### Table of mean nearest-neighbour distance, lattice parameter c and elastic constant C13 for crystals of the NiAs type

Below are 9 crystals of the NiAs type with their mean nearest-neighbour distance, lattice parameter c and elastic constant C13. Each value was calculated in UPET 0.3.1 with PET-OMAD-S.

```
crystal  mean nearest-neighbour distance (Å)  c (Å)  C13 (GPa)
CdO                                    2.366   5.73       94.0
VAs                                    2.474   6.52      128.6
AlRh                                   2.539   7.66      155.8
CdS                                    2.716   6.37       57.4
PtSn                                   2.730   5.44       89.2
CdSe                                   2.830   6.56       54.7
AlSb                                   2.849   6.32       46.1
ScTe                                   2.908   6.95       67.3
CdTe                                   3.015   6.94       44.4
```

In most cases, the elastic constant C13 is lower where the mean nearest-neighbour distance is larger. This is a tendency, not a rule. AlRh is an exception. Its mean nearest-neighbour distance is larger than that of CdO (2.539 Å against 2.366 Å). Yet its elastic constant C13 is higher: 155.8 GPa against 94.0 GPa.

The elastic constant C13 is highest for AlRh and lowest for CdTe. The values are 155.8 GPa and 44.4 GPa. Replacing one element by the next one down its group lowers the elastic constant C13 each time: CdO 94.0 GPa, CdS 57.4 GPa, CdSe 54.7 GPa, CdTe 44.4 GPa. Of the crystals listed, 4 contain cadmium. On average their elastic constant C13 is 62.6 GPa. The other crystals average 97.4 GPa.